This table collects the transverse speed of sound, formation energy, shear modulus and mean nearest-neighbour distance of 13 crystals that contain arsenic. The values come from MACE-MPA-0 calculations carried out in MACE.

```
crystal	structure	transverse speed of sound (km/s)	formation energy (eV/atom)	shear modulus (GPa)	mean nearest-neighbour distance (Å)
B4SbAsP2	Pmm2	3.814	-0.03	66.1	2.0379
FePdAs2Se2	P2_1	2.817	-0.30	58.9	2.3979
MgGeAsP	I2_12_12_1	2.480	-0.29	21.8	2.4335
Al2In2SbAs2P	Pm	2.400	-0.29	26.2	2.4999
Al3Ga4BiAs6	I-4m2	2.359	-0.31	27.1	2.5037
Eu3Zn6As5P	P31m	2.216	-0.70	31.4	2.6249
In2AsP	P4/nmm	2.192	-0.02	30.1	2.7466
GaIn3As4	Pmm2	2.067	-0.26	22.4	2.5927
ZnCo2As	Heusler	1.875	-0.02	31.0	2.5091
Zn3AsP	Cmme	1.786	0.01	16.2	2.4898
La3Au3As4	I-43d	1.653	-0.93	24.4	2.8407
Sb3As5Te6	Pm	1.648	-0.03	16.9	2.8415
Cs2SiAsP	Ima2	1.266	-0.48	6.2	2.8063
```

Of all entries, B4SbAsP2 has the highest transverse speed of sound, at 3.814 km/s. Cs2SiAsP has the lowest, at 1.266 km/s. The transverse speed of sound and the mean nearest-neighbour distance broadly move in opposite directions across the table. An exception is Eu3Zn6As5P. With a higher transverse speed of sound than Zn3AsP (2.216 km/s and 1.786 km/s), it has the larger mean nearest-neighbour distance (2.6249 Å and 2.4898 Å). A further exception is In2AsP, which has a higher transverse speed of sound than ZnCo2As (2.192 km/s against 1.875 km/s), yet its mean nearest-neighbour distance is larger: 2.7466 Å against 2.5091 Å.